**Calculated mean nearest-neighbour distance and lattice parameter c for crystals of space group Pm that contain boron**

Values of mean nearest-neighbour distance and lattice parameter c for 11 crystals of space group Pm that contain boron. They were calculated in SevenNet with SevenNet-l3i5.

```
crystal,mean nearest-neighbour distance (Å),c (Å)
Fe3Ni5B4,2.09,5.0356
Fe5Ni3B4,2.08,5.0487
Fe3CoB4,1.96,5.3694
GaInB2N4,1.67,5.4470
Ga2InBN4,1.79,5.4761
Cr3FeCoMoB4,2.04,5.4921
AlGaInBN4,1.79,5.5765
CrFeCoMo3B4,2.08,5.6413
AlIn2BN4,1.82,6.6030
Ga2InBAs4,2.30,6.9574
MnW3B8,1.91,7.1513
```

Ga2InBAs4 has the largest mean nearest-neighbour distance in the table, 2.30 Å. GaInB2N4 has the smallest mean nearest-neighbour distance, 1.67 Å. Mean nearest-neighbour distance says little about lattice parameter c in this set. No clear pattern shows.